**Table of minimum direct gaps for crystals that contain tin**

Below are 9 crystals that contain tin with their minimum direct gaps. The values come from calculations with HSE06@PBE, run in GPAW. The geometries come from an earlier relaxation with PBEsol. The mean atomic mass is fixed by the formula. It is not an output of the calculations.

```
crystal    structure  mean atomic mass (u)  minimum direct gap (eV)
BaSnF4          R-3m                    55                     5.08
ZnSnS2            Pm                    62                     1.87
MgZn2SnO4         Pm                    42                     2.37
Mg4SiSnO8      F-43m                    27                     4.98
Ca2ZrSnO6       Amm2                    39                     4.98
MgSnO3          C2/m                    38                     3.43
Hf2GeSnO8       Immm                    56                     3.81
Si7SnC8           Pm                    26                     2.54
Si2SnC3         P3m1                    35                     3.45
```

In this table, the minimum direct gap does not clearly track the mean atomic mass. The minimum direct gap ranges from 1.87 eV for ZnSnS2 to 5.08 eV for BaSnF4.